The following table holds calculated values of the formation energy, Poisson's ratio, elastic constant C13 and elastic constant C12 for 12 crystals that contain gallium. The calculations were done with PET-OMAD-S+D3(BJ) in UPET.

\begin{tabular}{lrrrrr}
\hline
crystal & structure & formation energy (eV/atom) & Poisson's ratio & C13 (GPa) & C12 (GPa) \\
\hline
Y2ScGaN4 & R-3m & -1.569 & 0.3021 & 102.3 & 136.3 \\
YScGaN3 & P3m1 & -1.439 & 0.3032 & 99.3 & 141.8 \\
ScAl2GaN4 & R-3m & -1.335 & 0.2055 & 84.9 & 122.8 \\
Sc2AlGa2N5 & R3m & -1.269 & 0.2225 & 101.0 & 126.3 \\
ScGaN2 & R-3m & -1.241 & 0.2911 & 110.9 & 147.0 \\
Y2Al2Ga3N7 & R3m & -0.971 & 0.2680 & 81.6 & 146.4 \\
Sc2Ga3InN6 & P-3m1 & -0.853 & 0.2775 & 102.4 & 145.3 \\
LiGaSe2 & P-3m1 & -0.797 & 0.3030 & 26.6 & 52.4 \\
AlGaPN & P3m1 & -0.554 & 0.3104 & 78.4 & 79.7 \\
Ga4InSb3As2 & I-4m2 & -0.094 & 0.3048 & 45.3 & 27.4 \\
GaAg2BTe4 & I-4 & 0.074 & 0.3630 & 51.8 & 53.5 \\
GaBAsN & P-6m2 & 0.184 & 0.3113 & 6.0 & 152.0 \\
\hline
\end{tabular}

- The highest elastic constant C13 in the table is found for ScGaN2 (110.9 GPa), and the lowest for GaBAsN (6.0 GPa).
- Where the elastic constant C13 is higher, the formation energy is mostly lower.
- This does not hold for Sc2Ga3InN6 and ScAl2GaN4. The elastic constant C13 of Sc2Ga3InN6 is higher (102.4 GPa against 84.9 GPa), but its formation energy is higher, at -0.853 eV/atom against -1.335 eV/atom.
- Although their elastic constants C13 are nearly the same, 102.3 GPa for Y2ScGaN4 and 102.4 GPa for Sc2Ga3InN6, the two differ clearly in formation energy: -1.569 eV/atom for Y2ScGaN4, -0.853 eV/atom for Sc2Ga3InN6.
- The 6 crystals that contain scandium have a mean elastic constant C13 of 100.1 GPa, and the others one of 48.3 GPa.